This memo collects calculated elastic constant C44, elastic constant C33 and formation energy for 17 crystals of four elements. The calculations were run with PET-OMat-S in UPET. The mean atomic mass column follows from the chemical formula and does not depend on the calculations.

| crystal | structure | mean atomic mass (u) | C44 (GPa) | C33 (GPa) | formation energy (eV/atom) |
|---|---|---|---|---|---|
| TaNbGaCo3 | P-6m2 | 86.7 | 62 | 340 | -0.28 |
| Ni2Pt2SiGe | P4mm | 101.4 | 39 | 324 | -0.51 |
| V2CoNiSi2 | R3m | 45.9 | 90 | 311 | -0.47 |
| Al5Ni2PtRu2 | P4/mmm | 65.0 | 98 | 286 | -0.72 |
| Ti3Cr3Al2C4 | P3m1 | 33.5 | 112 | 275 | -0.46 |
| Fe4CoNi2Pt | P4mm | 74.3 | 92 | 258 | -0.02 |
| Ti2CrSiC4 | P3m1 | 28.0 | 59 | 206 | 0.00 |
| Al2In2AsN5 | R3m | 42.9 | 56 | 194 | -0.24 |
| Ta2Nb2WSi5 | R-3m | 87.2 | 96 | 179 | 0.01 |
| MnFe5Co2Ni2 | P4/mmm | 56.9 | 102 | 179 | 0.04 |
| TiTaAlRu | P4mm | 89.2 | 80 | 160 | -0.33 |
| NiAuSnSb | P3m1 | 124.0 | 34 | 156 | -0.21 |
| AgAuPdSn | P3m1 | 132.5 | 25 | 121 | 0.03 |
| Al3In2SbAs4 | R3m | 73.2 | 27 | 109 | -0.30 |
| Zn6Te3SeS2 | P31m | 76.5 | 18 | 103 | -0.57 |
| Mg4Cd4Te7Se | P3m1 | 94.9 | 11 | 61 | -0.69 |
| KLiMnS2 | I-4m2 | 33.0 | 3 | 42 | -1.06 |

In most cases, a higher elastic constant C33 goes together with a higher elastic constant C44. Compare Ni2Pt2SiGe and MnFe5Co2Ni2: the elastic constant C33 is higher for Ni2Pt2SiGe (324 GPa as opposed to 179 GPa), yet the elastic constant C44 of Ni2Pt2SiGe is lower, at 39 GPa against 102 GPa.

The mean elastic constant C33 is 289 GPa for the 3 crystals that contain platinum, and 174 GPa for all the others. The elastic constant C33 ranges from 42 GPa for KLiMnS2 to 340 GPa for TaNbGaCo3.

It should be kept in mind that some of these crystals exist only on paper. Calculations like these cannot show whether they can be made.